This covers 9 crystals of three elements. For each one the table gives mean nearest-neighbour distance and formation energy, calculated with SevenNet-l3i5 in SevenNet 0.13.0.

```
crystal                    mean nearest-neighbour distance (Å)  formation energy (eV/atom)
Sn7Se5S2 (C2/m)                                           2.96                     -0.4219
HfRu2W (Pmmm)                                             2.76                     -0.2621
AlCuTe2 (I-42d)                                           2.61                     -0.3616
Ga4BiAs3 (P-4m2)                                          2.54                     -0.2188
Pd6SiGe2 (P-62m)                                          2.52                     -0.5831
Al2CoNi (P4/mmm)                                          2.48                     -0.6609
BaTiO3 (R3m)                                              2.06                     -3.0941
SrSiO3 (cubic perovskite)                                 2.00                     -2.6918
BaSeO4 (F-43m)                                            1.92                     -1.5046
```

Sn7Se5S2 has the largest mean nearest-neighbour distance, at 2.96 Å. BaSeO4 has the smallest, at 1.92 Å. If you sort by formation energy, the mean nearest-neighbour distance mostly rises along with it. A higher formation energy tends to mean a larger mean nearest-neighbour distance.

Ga4BiAs3 and Sn7Se5S2 go against this. Ga4BiAs3 has the higher formation energy of the two (-0.2188 eV/atom against -0.4219 eV/atom), but its mean nearest-neighbour distance is smaller: 2.54 Å against 2.96 Å. BaSeO4 and BaTiO3 are another exception. BaSeO4 has the higher formation energy, -1.5046 eV/atom against -3.0941 eV/atom. Still, its mean nearest-neighbour distance is smaller, 1.92 Å against 2.06 Å.